Comparison of defect formation energy and maximum shift of a host atom across indium vacancies

Calculations with PET-OMat-S in UPET 0.3.1 gave the defect formation energy and maximum shift of a host atom of the 16 indium vacancies shown below.

| crystal | crystal structure | defect | defect formation energy (eV) | max. shift of a host atom (Å) |
|---|---|---|---|---|
| In7Sb2As5 | Immm | In vacancy (site 2 of 4), cell of 27 atoms | 1.4 | 0.280 |
| Ga3In2Sb5 | R3m | In vacancy (site 1 of 2), cell of 29 atoms | 1.8 | 0.454 |
| In2AsN | R3m | In vacancy (3-fold site), −2% biaxial strain in the (0001) plane, cell of 27 atoms | 2.2 | 0.417 |
| In2SbAs | R3m | In vacancy (next to 3 As and 1 Sb), cell of 31 atoms | 2.7 | 0.482 |
| Zn2InAgSe4 | Cm | In vacancy, cell of 31 atoms | 2.8 | 0.700 |
| GaIn3As3P | Pmm2 | In vacancy (next to 4 As), cell of 31 atoms | 2.9 | 0.508 |
| GaIn2As2P | Cm | In vacancy (next to 3 As and 1 P), cell of 35 atoms | 3.1 | 0.378 |
| In7As6P | R3 | In vacancy (site 1 of 3), cell of 27 atoms | 3.3 | 0.257 |
| In6As5P | Cm | In vacancy (site 6 of 6), cell of 23 atoms | 3.3 | 0.196 |
| Al2In3As2P3 | R3m | In vacancy (site 1 of 3), cell of 29 atoms | 3.5 | 0.398 |
| Y2ScInN4 | R3m | In vacancy, cell of 31 atoms | 4.7 | 0.116 |
| In2CdS4 | spinel | In vacancy, cell of 27 atoms | 4.8 | 0.984 |
| GaIn2BiO6 | R3 | In vacancy (site 1 of 2), cell of 29 atoms | 5.4 | 0.460 |
| In2CuO4 | spinel | In vacancy, cell of 27 atoms | 5.8 | 0.497 |
| GaIn7N8 | P3m1 | In vacancy (site 1 of 7), cell of 47 atoms | 5.8 | 0.208 |
| GaIn5N6 | P3m1 | In vacancy (site 2 of 5), cell of 35 atoms | 5.9 | 0.224 |

The In vacancy in GaIn5N6 shows the highest defect formation energy of the set, 5.9 eV, and the In vacancy in In7Sb2As5 the lowest, 1.4 eV. Sorting by defect formation energy gives no consistent order in maximum shift of a host atom. Averaged over the 3 crystals that contain antimony, the defect formation energy is 2.0 eV. The remaining crystals average 4.1 eV. The defects carry no charge. Atoms removed or added are exchanged with the pure elements.